# Crystals of four elements: calculated formation energy, longitudinal speed of sound and Young's modulus

Using MACE-MPA-0 within MACE 0.3.16, we calculated the formation energy, longitudinal speed of sound and Young's modulus of 7 crystals of four elements. The results are collected in the table.

<table>
<tr><th>crystal</th><th>structure</th><th>formation energy (eV/atom)</th><th>longitudinal speed of sound (km/s)</th><th>Young's modulus (GPa)</th></tr>
<tr><td>Ti4Ta4CN7</td><td>Amm2</td><td>-1.3141</td><td>6.4</td><td>319</td></tr>
<tr><td>Mn6AlGaC2</td><td>Fm-3m</td><td>-0.2236</td><td>6.7</td><td>240</td></tr>
<tr><td>HfNb3Si3Ge</td><td>Pm</td><td>-0.5702</td><td>6.1</td><td>224</td></tr>
<tr><td>Lu2ScTaO7</td><td>Ama2</td><td>-3.5727</td><td>5.6</td><td>219</td></tr>
<tr><td>YGa2BiO6</td><td>R3</td><td>-2.2211</td><td>5.2</td><td>144</td></tr>
<tr><td>La2ZrTiO7</td><td>Cmc2_1</td><td>-3.5258</td><td>5.6</td><td>118</td></tr>
<tr><td>Sr2CuS2O</td><td>Immm</td><td>-1.6327</td><td>4.6</td><td>59</td></tr>
</table>

The Young's modulus generally follows the longitudinal speed of sound, being higher in crystals whose longitudinal speed of sound is higher. This tendency is not without exceptions. Although Mn6AlGaC2 has the higher longitudinal speed of sound (6.7 km/s against 6.4 km/s for Ti4Ta4CN7), its Young's modulus of 240 GPa is lower than that of Ti4Ta4CN7, 319 GPa. The longitudinal speed of sound ranges from 4.6 km/s for Sr2CuS2O to 6.7 km/s for Mn6AlGaC2.